## Mean nearest-neighbour distance, work function and density of states near the Fermi level in films with (001) faces that contain palladium from calculations

For 19 films with (001) faces that contain palladium, the mean nearest-neighbour distance, work function and density of states near the Fermi level were calculated with PBEsol. The calculations were done in VASP. The table shows the results.

```
crystal           crystal structure                     film  mean nearest-neighbour distance (Å)  work function (eV)  DOS within 0.2 eV of the Fermi level (states/eV per atom)
Hf3NiPd3Si2(001)                  –  11 Å, Ni at the surface                                 2.50                3.76                                                      0.688
Co2Pd(001)                     Immm                    4.0 Å                                 2.42                4.30                                                      1.662
PdSn(001)                      Pnma                    9.4 Å                                 2.66                4.31                                                      0.541
NbPdSi(001)                    Pnma                    7.4 Å                                 2.50                4.35                                                      0.819
Pd3Bi2As4(001)                    –   9 Å, Bi at the surface                                 2.51                4.37                                                      0.510
Ti2Pd3(001)                    Cmcm                    9.1 Å                                 2.57                4.44                                                      0.904
Cu2Pd3(001)                       –  10 Å, Cu at the surface                                 2.59                4.59                                                      1.175
PdSi(001)                      Pnma                   12.2 Å                                 2.42                4.62                                                      0.399
Ni2PdSi3(001)                     –   8 Å, Pd at the surface                                 2.28                4.63                                                      0.412
PdPt3Ru(001)                      –  14 Å, Pd at the surface                                 2.67                4.64                                                      1.134
Pd3Sb2As4(001)                    –   9 Å, Sb at the surface                                 2.47                4.66                                                      0.391
NiPd2IrGe2(001)               P-4m2                   12.7 Å                                 2.47                4.76                                                      0.479
PdSe2(001)                     Pa-3                    9.3 Å                                 2.45                4.78                                                      0.553
Ni2CuPd(001)                      –   9 Å, Cu at the surface                                 2.44                4.81                                                      1.471
Ag2Au5Pd3(001)                    –  12 Å, Ag at the surface                                 2.79                5.00                                                      0.394
NiPd(001)                      C2/m                   13.0 Å                                 2.50                5.05                                                      1.569
Pd3B(001)                      Pnma                    9.7 Å                                 2.10                5.06                                                      0.398
Ni2Pd(001)                     C2/c                   10.5 Å                                 2.49                5.18                                                      1.683
Pd(001)                         fcc                    3.9 Å                                 2.69                5.24                                                      2.075
```

The table spans values of the work function from 3.76 eV to 5.24 eV. The top value is found for Pd(001). The bottom value is found for Hf3NiPd3Si2(001). There is no obvious pattern linking the density of states near the Fermi level to the work function in these data. A similar density of states near the Fermi level does not mean a similar work function. Co2Pd(001) and Ni2Pd(001) show this with a density of states near the Fermi level of 1.662 states/eV per atom and 1.683 states/eV per atom, but a work function of 4.30 eV and 5.18 eV.